## Calculated ionisation energy, electron affinity and band gap of films with (11-20) faces

I've put the ionisation energy, electron affinity and band gap of 14 films with (11-20) faces into the table below. The figures come from PW91 calculations run in SIESTA 5.4.2. I should mention that the crystal structures were relaxed beforehand with PBE, not with the method used here.

```
crystal            crystal structure             film  ionisation energy (eV)  electron affinity (eV)  band gap (eV)
NaHClF(11-20)                    R3m            6.1 Å                    6.65                   1.681           4.97
AlBN2(11-20)                    P3m1            8.6 Å                    5.15                   2.404           2.75
ZnBeO2(11-20)                   P3m1            7.4 Å                    5.96                   3.341           2.62
Si5Ge(11-20)                    P3m1  3.9 Å, H-capped                    5.15                   2.982           2.17
Li2TaSbO6(11-20)                 R-3            7.8 Å                    7.12                   5.154           1.97
GaInP2(11-20)                    R3m            4.1 Å                    5.42                   3.470           1.95
ZnSiN2(11-20)                    R3m            6.2 Å                    5.56                   4.065           1.49
SrCaTeS(11-20)                   R3m            6.6 Å                    3.64                   2.304           1.34
Al3GaInAs5(11-20)                R3m            8.2 Å                    5.16                   3.940           1.22
Sc3AlN4(11-20)                  R-3m            6.3 Å                    3.55                   2.400           1.15
Al2PN(11-20)                    P3m1            8.7 Å                    4.94                   3.822           1.12
Si2GeC(11-20)                    R3m            3.6 Å                    4.88                   4.035           0.84
SiC3(11-20)                      R3m            5.7 Å                    5.00                   4.520           0.48
AlInSbAs(11-20)                  R3m            6.5 Å                    4.84                   4.568           0.27
```

Li2TaSbO6(11-20) has the highest ionisation energy in the table, at 7.12 eV, and Sc3AlN4(11-20) the lowest, at 3.55 eV. The table suggests that the band gap tends to be larger in crystals whose ionisation energy is higher, at least as a rule. SiC3(11-20) goes against this: its ionisation energy is higher than that of SrCaTeS(11-20) (5.00 eV against 3.64 eV), yet its band gap is smaller (0.48 eV against 1.34 eV). There's a further case with ZnSiN2(11-20) and AlBN2(11-20). Of the two, ZnSiN2(11-20) has the higher ionisation energy, 5.56 eV compared with 5.15 eV, but its band gap of 1.49 eV is smaller than the 2.75 eV of AlBN2(11-20).